So what's in the table: 14 films that contain caesium, with minimum direct gap, electron affinity and ionisation energy for each, worked out using PBEsol in VASP.

| crystal | crystal structure | film | minimum direct gap (eV) | electron affinity (eV) | ionisation energy (eV) |
|---|---|---|---|---|---|
| CsRb2K3Br6(11-20) | – | 7 Å, Rb at the surface | 3.91 | 1.73 | 5.62 |
| CsBr(001) | rock salt | 7.2 Å | 4.34 | 1.32 | 5.66 |
| CsRbSiI5Br(010) | Imm2 | 7.9 Å | 0.68 | 4.96 | 5.64 |
| Cs2S3(100) | Cmc2_1 | 7.6 Å | 1.74 | 2.54 | 4.27 |
| CsI(110) | CsCl type | 15.9 Å | 3.46 | 1.50 | 4.96 |
| Cs2BrClO6(010) | Cm | 9.6 Å | 4.27 | 2.25 | 6.52 |
| CsRbCl2(110) | P4/mmm | 6.7 Å | 4.61 | 1.14 | 5.75 |
| CsClO3(11-20) | R3m | 9.5 Å | 5.28 | 1.13 | 6.41 |
| Cs2MgCdBr6(10-10) | P-3m1 | 19.7 Å | 3.31 | 2.52 | 5.83 |
| CsBSe3(001) | P2_1/c | 8.9 Å | 1.69 | 2.91 | 4.56 |
| Cs5Br4Cl(100) | I4/m | 11.3 Å | 4.10 | 1.37 | 5.46 |
| Cs2PtF6(110) | Fm-3m | 9.5 Å | 2.45 | 4.06 | 6.50 |
| CsAg3S2(100) | C2/m | 21.9 Å | 0.40 | 3.61 | 4.01 |
| CsBiF6(11-20) | – | 8 Å, F at the surface | 3.34 | 6.32 | 9.66 |

Crystals with a larger electron affinity mostly have a smaller minimum direct gap. One exception is CsBiF6(11-20) against CsBSe3(001): CsBiF6(11-20) has the larger electron affinity (6.32 eV versus 2.91 eV), but its minimum direct gap is larger, 3.34 eV versus 1.69 eV. Cs2BrClO6(010) and CsI(110) don't follow it either: Cs2BrClO6(010) has the larger electron affinity, 2.25 eV to 1.50 eV for CsI(110), but a minimum direct gap of 4.27 eV, which is larger than the 3.46 eV of CsI(110). Take the 4 crystals that contain chlorine: mean minimum direct gap 4.56 eV. The others: mean minimum direct gap 2.53 eV.